Calculated mean nearest-neighbour distance, elastic constant C33 and elastic constant C11 for crystals that contain tungsten

The mean nearest-neighbour distance, elastic constant C33 and elastic constant C11 given here for 12 crystals that contain tungsten were obtained by calculation, using SevenNet-l3i5 as implemented in SevenNet 0.13.0.

```
crystal,mean nearest-neighbour distance (Å),C33 (GPa),C11 (GPa)
VW4N5 (I4/m),2.066,466,374.2
TaW2N3 (P-3m1),2.146,653,361.2
HfWSiC (R3m),2.300,307,255.7
WO3 (P6/mmm),1.933,538,338.2
Re2W3 (R-3m),2.705,558,527.7
TaAl5CuW (P4/mmm),2.672,229,169.2
TiW2B6 (R-3m),1.942,296,425.1
ZrW2Si2 (I4/mmm),2.570,338,193.5
TiAl5CoW (P4/mmm),2.660,199,170.8
ZrWN (P4/nmm),2.291,343,301.9
TaWGe (I4mm),2.735,288,280.8
CrW3B8 (P3m1),1.925,533,488.6
```

Looking at the elastic constant C11 and the elastic constant C33 side by side, the two tend to rise together. TiW2B6 and WO3 go against this tendency. The elastic constant C11 of TiW2B6 (425.1 GPa) is higher than that of WO3 (338.2 GPa), yet its elastic constant C33 (296 GPa) is lower than the elastic constant C33 of WO3 (538 GPa).

The same kind of exception appears for CrW3B8 and TaW2N3. Although CrW3B8 has the higher elastic constant C11, with 488.6 GPa against 361.2 GPa, the elastic constant C33 of CrW3B8 is lower, at 533 GPa compared with 653 GPa for TaW2N3. The highest elastic constant C33 in the table belongs to TaW2N3, at 653 GPa. The lowest belongs to TiAl5CoW, at 199 GPa.

These results do not tell whether every crystal listed can actually be made. Some are known only from calculations.